Data for crystals that contain sulfur: elastic constant C11 and shear modulus

In the table below, 8 crystals that contain sulfur are listed together with their elastic constant C11 and shear modulus, which were calculated with PBE+D3(BJ) using GPAW. Unlike the other columns, the mean atomic mass was not calculated but derived from the formula.

| crystal | structure | mean atomic mass (u) | C11 (GPa) | shear modulus (GPa) |
|---|---|---|---|---|
| GeSeS | P6_3mc | 61.22 | 127 | 22.1 |
| TiSeS | P3m1 | 52.97 | 127 | 31.6 |
| SnS2 | P6_3mc | 60.94 | 127 | 23.8 |
| ZrHfS4 | P-3m1 | 66.33 | 142 | 28.6 |
| HfTiS4 | P-3m1 | 59.10 | 148 | 31.8 |
| WS2 | CdI2 type | 82.65 | 205 | 40.8 |
| MoTeS | P6_3mc | 85.20 | 181 | 46.0 |
| SiS2 | I-42d | 30.74 | 60 | 21.6 |

The lowest shear modulus is obtained for SiS2, with 21.6 GPa, and the highest for MoTeS, with 46.0 GPa. Crystals with a higher elastic constant C11 mostly have a higher shear modulus as well. ZrHfS4 and TiSeS run against this tendency. Although ZrHfS4 has the higher elastic constant C11 (142 GPa, compared with 127 GPa for TiSeS), its shear modulus of 28.6 GPa is lower than the 31.6 GPa of TiSeS.